Calculated ionisation energy, electron affinity and band gap for a set of films with (11-20) faces

For 12 films with (11-20) faces, the ionisation energy, electron affinity and band gap given here were obtained from calculations with PBE, performed in CP2K. The atomic positions and cell shapes were taken from earlier relaxations carried out with PBEsol.

```
crystal            crystal structure    film  ionisation energy (eV)  electron affinity (eV)  band gap (eV)
SrAs2O6(11-20)                 P-31m   7.4 Å                     7.2                    4.87           2.38
HfCdO3(11-20)                    R3c   5.5 Å                     5.9                    3.81           2.13
Zn5Te3Se2(11-20)                 R3m   8.4 Å                     5.3                    3.49           1.79
CdPbSeS(11-20)                   R3m   8.3 Å                     5.3                    3.58           1.70
AlBP2(11-20)                     R3m   7.0 Å                     5.4                    4.57           0.82
WO3(11-20)                    P6/mmm  12.3 Å                     7.0                    6.31           0.66
Al2Ga3P4N(11-20)                 R3m   5.6 Å                     5.4                    4.85           0.56
In3AsPN(11-20)                  P3m1   6.0 Å                     5.0                    4.49           0.53
LiBiO3(11-20)                   R-3c   5.4 Å                     7.2                    6.65           0.51
GaInSb2(11-20)                  P3m1   6.7 Å                     4.9                    4.37           0.49
MgGeN2(11-20)                   R-3m   7.4 Å                     4.2                    4.01           0.24
CaLi4MgSi2(11-20)                R3m   6.7 Å                     3.5                    3.35           0.17
```

Crystals with a larger electron affinity generally have a higher ionisation energy as well, although the relation is not strict. In3AsPN(11-20) and HfCdO3(11-20) do not follow the tendency. The electron affinity is 4.49 eV for In3AsPN(11-20) and 3.81 eV for HfCdO3(11-20), so larger for In3AsPN(11-20), while the ionisation energy of In3AsPN(11-20) (5.0 eV) is lower than that of HfCdO3(11-20) (5.9 eV).

A further exception is found for MgGeN2(11-20) and Zn5Te3Se2(11-20): MgGeN2(11-20) has the larger electron affinity of the two (4.01 eV against 3.49 eV), yet its ionisation energy of 4.2 eV is lower than that of Zn5Te3Se2(11-20) (5.3 eV). The crystals SrAs2O6(11-20) and Al2Ga3P4N(11-20) are almost equal in electron affinity (4.87 eV and 4.85 eV) but distinctly different in ionisation energy (7.2 eV and 5.4 eV).